Calculations with PBE, carried out in GPAW 26.7.0, gave the band gap and formation energy of 9 crystals that contain oxygen shown in the table.

```
crystal             band gap (eV)  formation energy (eV/atom)
Mg5ZnSi2O10 (C2/m)          3.135                     -2.5392
SrSc2ZrO6 (R32)             3.110                     -3.2212
ScNbO4 (P-4m2)              1.910                     -2.9498
CsAgO (I4/mmm)              1.459                     -0.7797
WMoTeO9 (Amm2)              1.046                     -1.5673
PdGeO2 (Imma)               0.000                     -0.7538
TiTaSn2O6 (P4/mmm)          0.000                     -2.0810
CoSnO3 (R3c)                0.000                     -1.1736
Sr3PbO (Pm-3m)              0.000                     -1.4482
```

When the crystals were compared pairwise, the one with the higher formation energy usually had the smaller band gap. Compared with TiTaSn2O6, CsAgO had a higher formation energy (-0.7797 eV/atom against -2.0810 eV/atom) but a larger band gap (1.459 eV against 0.000 eV), contrary to the trend. Among these crystals, the formation energy reached its maximum of -0.7538 eV/atom for PdGeO2 and its minimum of -3.2212 eV/atom for SrSc2ZrO6.